## Maximum gap near the Fermi level and maximum atomic spin moment of point defects in crystals that contain aluminium

We calculated the maximum gap near the Fermi level and maximum atomic spin moment of 6 point defects in crystals that contain aluminium with TPSS. The calculations were run in VASP. The results are in the table. Before these calculations, the structures had been relaxed with a different method, PBE.

```
crystal    crystal structure                                     defect  max. gap near the Fermi level (eV)  max. spin moment of an atom (μB)
AlFeBi2O6                 R3                 Pb-doped, cell of 30 atoms                                 0.2                             3.977
Al2AsP                   R3m                P vacancy, cell of 27 atoms                                 1.0                             0.057
Al2GaInO6                 R3                 Pb-doped, cell of 40 atoms                                 1.5                             0.231
ZnAl6SnN8                 Pm  N vacancy (site 4 of 6), cell of 31 atoms                                 2.0                             0.097
Al5GaN6                 P31m                  C-doped, cell of 36 atoms                                 2.7                             0.298
Al2O3                    R-3                                   6.25% Ge                                 3.2                             0.370
```

Looking at the maximum atomic spin moment and the maximum gap near the Fermi level together, we find no clear relation between them. The maximum atomic spin moment is largest for Pb-doped AlFeBi2O6, at 3.977 μB. It is smallest for the P vacancy in Al2AsP, at 0.057 μB. The mean maximum atomic spin moment is 1.526 μB for the 3 crystals that contain oxygen. It is 0.151 μB for the other crystals.